For 13 crystals that contain nickel, the mean nearest-neighbour distance, minimum optical phonon frequency, maximum zone-centre phonon frequency without LO shift and Debye temperature were computed with EAM using LAMMPS, and the results are given in the table.

| crystal | structure | mean nearest-neighbour distance (Å) | min. optical phonon at Γ (cm⁻¹) | max. phonon at Γ, no LO shift (cm⁻¹) | elastic Debye temperature (K) |
|---|---|---|---|---|---|
| Co2Ni4Pd | R-3m | 2.4980 | 53.71 | 308 | 398.43 |
| FeCoNi2 | I-4m2 | 2.5031 | 192.76 | 313 | 403.50 |
| CoNiCu | C2 | 2.5034 | 129.96 | 309 | 420.07 |
| CoNi2Cu | Cmmm | 2.5050 | 126.73 | 315 | 433.60 |
| Fe2CoNi2 | R3m | 2.5075 | 69.76 | 289 | 377.14 |
| Fe2CoNi | Cm | 2.5097 | 111.60 | 295 | 348.77 |
| Co2NiCu | P4/mmm | 2.5127 | 198.62 | 310 | 414.51 |
| Fe4Ni3 | R-3m | 2.5158 | 46.59 | 288 | 350.50 |
| Ni2Pd | CdI2 type | 2.5278 | 83.91 | 259 | 334.09 |
| Fe8Ni3Cu | P-3m1 | 2.5290 | 26.81 | 280 | 321.89 |
| Co3Ni3Pt2 | P4mm | 2.5364 | 91.64 | 283 | 317.13 |
| Fe2Co3Ni2Pt7 | P4mm | 2.6041 | 30.23 | 244 | 275.55 |
| NiAg3 | Cmmm | 2.8186 | 58.10 | 208 | 267.90 |

A higher Debye temperature tends to go with a higher maximum zone-centre phonon frequency without LO shift, although the relation is not strict. Against this tendency, the maximum zone-centre phonon frequency without LO shift of CoNiCu is lower than that of FeCoNi2, 309 cm⁻¹ as opposed to 313 cm⁻¹, even though CoNiCu has the higher Debye temperature of the two (420.07 K as opposed to 403.50 K). Ni2Pd likewise departs from the trend. Its Debye temperature (334.09 K) is higher than that of Co3Ni3Pt2 (317.13 K), while its maximum zone-centre phonon frequency without LO shift, at 259 cm⁻¹, is lower than the 283 cm⁻¹ of Co3Ni3Pt2. Of the crystals listed, CoNi2Cu has the highest Debye temperature, at 433.60 K, and NiAg3 has the lowest, at 267.90 K. The 9 crystals that contain cobalt have a mean Debye temperature of 376.52 K, compared with 318.59 K for the rest.